Calculations with LDA in VASP have given us the density, formation energy and volume per atom of 9 crystals of space group Ima2, which are set out in the table below. The column for mean atomic mass is derived from the formulas alone and required no calculation.

| crystal | density (g/cm³) | formation energy (eV/atom) | volume per atom (Å³) | mean atomic mass (u) |
|---|---|---|---|---|
| Ta2NbP3 | 8.8 | -0.43 | 17.3 | 91 |
| ZrWSi | 10.4 | -0.46 | 16.1 | 101 |
| Cs2FeAsI | 5.1 | -0.50 | 34.4 | 105 |
| Cs2CoAsI | 5.2 | -0.54 | 33.9 | 105 |
| Cs2NiAsI | 5.0 | -0.62 | 34.8 | 105 |
| ZnSiN2 | 4.3 | -0.64 | 11.6 | 30 |
| Ta2NbN3 | 12.4 | -1.57 | 11.1 | 83 |
| SnSiO4 | 2.5 | -2.27 | 23.3 | 35 |
| HfSiO4 | 3.0 | -3.28 | 24.6 | 45 |

The table suggests that a larger volume per atom goes, more often than not, with a higher mean atomic mass. This tendency does not hold everywhere. HfSiO4 has a larger volume per atom than ZrWSi (24.6 Å³ against 16.1 Å³), yet its mean atomic mass of 45 u is lower than the 101 u of ZrWSi. The largest volume per atom in the table belongs to Cs2NiAsI (34.8 Å³), and the smallest to Ta2NbN3 (11.1 Å³).